Calculated distance to the site's neighbours and change in volume per atom for point defects in crystals that contain germanium

The following table holds calculated values of the distance to the site's neighbours and change in volume per atom for 10 point defects in crystals that contain germanium. The calculations were done with SevenNet-0 in SevenNet.

```
crystal,crystal structure,defect,mean distance to neighbours (Å),change in volume (%)
Si2GeC,Pmn2_1,25% In,2.237,11.51
Hf3GeO8,P-43m,"Y-doped, cell of 24 atoms",2.364,4.09
CeNi2Ge2,I4/mmm,25% Ga,2.420,0.25
GeSn,wurtzite,"C-doped, cell of 48 atoms",2.266,-2.37
GeSn3O8,C2/m,"Sb-doped, cell of 48 atoms",2.033,0.39
Si13Ge3,Pm,3.85% Ga,2.424,0.63
GeO2,P3_221,11.1% Bi,2.131,5.89
Ni3IrSi3Ge,Pm,8.33% Sb,2.633,2.33
Ge,diamond,3.12% Al,2.498,0.11
SiGe2Sn,P-4m2,12.5% B,2.151,-2.46
```

When the crystals are compared by change in volume per atom and by distance to the site's neighbours, no clear connection between the two is found. The largest change in volume per atom in the table is found for Si2GeC with 25% In (11.51 %), and the smallest for SiGe2Sn with 12.5% B (-2.46 %).